# Band gaps of crystals that contain beryllium

This entry covers 6 crystals that contain beryllium. Their band gaps come from G0W0@PBE calculations run in VASP. Each crystal structure had first been relaxed with PBE+D3(BJ), and these calculations build on that. The column for the mean atomic mass is taken from the formula rather than from the calculations.

\begin{tabular}{lrr}
\hline
crystal & band gap (eV) & mean atomic mass (u) \\
\hline
BeI2 (Ibam) & 5.62 & 88 \\
Be3CS (P3m1) & 2.13 & 14 \\
BeBr2 (Ibam) & 7.66 & 56 \\
BeCl2 (CdI2 type) & 8.02 & 27 \\
BeCl2 (Ibam) & 9.23 & 27 \\
ZnBeTeSe (Pmm2) & 2.31 & 70 \\
\hline
\end{tabular}

The band gap does not follow the mean atomic mass in any clear way here.